**Table of mean nearest-neighbour distance and minimum direct gap for crystals that contain potassium**

The table below lists the mean nearest-neighbour distance and minimum direct gap of 9 crystals that contain potassium, all calculated with PBEsol in CP2K.

| crystal | structure | mean nearest-neighbour distance (Å) | minimum direct gap (eV) |
|---|---|---|---|
| KCaCO3F | P-6m2 | 1.78 | 4.39 |
| K2GaBO4 | F-43m | 1.94 | 3.26 |
| KHCl2 | I4/mcm | 1.98 | 5.43 |
| KTaO3 | R-3 | 2.07 | 4.78 |
| KBrF4 | I4/mcm | 2.08 | 3.02 |
| K2PdC2 | P-3m1 | 2.10 | 1.32 |
| KIO3 | R3m | 2.11 | 1.20 |
| K2SnCl6 | P2_1/c | 2.64 | 2.43 |
| K2CuBiBr6 | Fm-3m | 2.87 | 1.36 |

If you plot the minimum direct gap against the mean nearest-neighbour distance, most points follow a falling trend, so a larger mean nearest-neighbour distance usually means a smaller minimum direct gap. Contrary to this tendency, KHCl2 has a larger mean nearest-neighbour distance than KCaCO3F (1.98 Å against 1.78 Å), while its minimum direct gap is larger (5.43 eV against 4.39 eV). You will find one more exception when you look at KTaO3 and K2GaBO4: the mean nearest-neighbour distance of KTaO3 is larger, 2.07 Å against 1.94 Å, while its minimum direct gap is still larger, 4.78 eV compared with 3.26 eV.

Calculations of this kind do not show whether all of these crystals can actually be made, and some of them exist only on paper.